**Crystals that contain barium: maximum atomic spin moment and density of states near the Fermi level**

This table gives maximum atomic spin moment and density of states near the Fermi level for 12 crystals that contain barium. They were computed in VASP 6.6.1 at the r2SCAN level. The crystal structures were relaxed beforehand with PBEsol. The mean atomic mass is not a calculated result but follows from the formula.

```
crystal,mean atomic mass (u),max. spin moment of an atom (μB),DOS within 0.2 eV of the Fermi level (states/eV per atom)
BaMnS3 (P6_3/mmc),58,3.0,0.1
Ba2TaRuO6 (Fm-3m),65,0.8,0.3
BaMn2Sb2 (I4/mmm),98,3.9,0.7
BaCu3O4 (Cmmm),49,0.0,0.4
BaSrRu2O6 (Imm2),52,1.4,0.2
BaVSO2 (Pmm2),50,1.0,0.2
BaCaCr2O6 (P4/mmm),38,2.0,0.7
Ba2CuWO6 (Fm-3m),62,0.7,0.2
BaMn3O4 (Cmmm),46,3.9,0.3
Ba2TiRuO6 (P4/mmm),52,1.4,0.1
BaVS3 (P6_3/mmc),57,1.1,0.6
Ba2TiReO6 (Fm-3m),60,1.7,0.3
```

The 3 crystals that contain manganese have a mean maximum atomic spin moment of 3.6 μB, the others one of 1.1 μB. The density of states near the Fermi level and the maximum atomic spin moment show no clear relation in this table.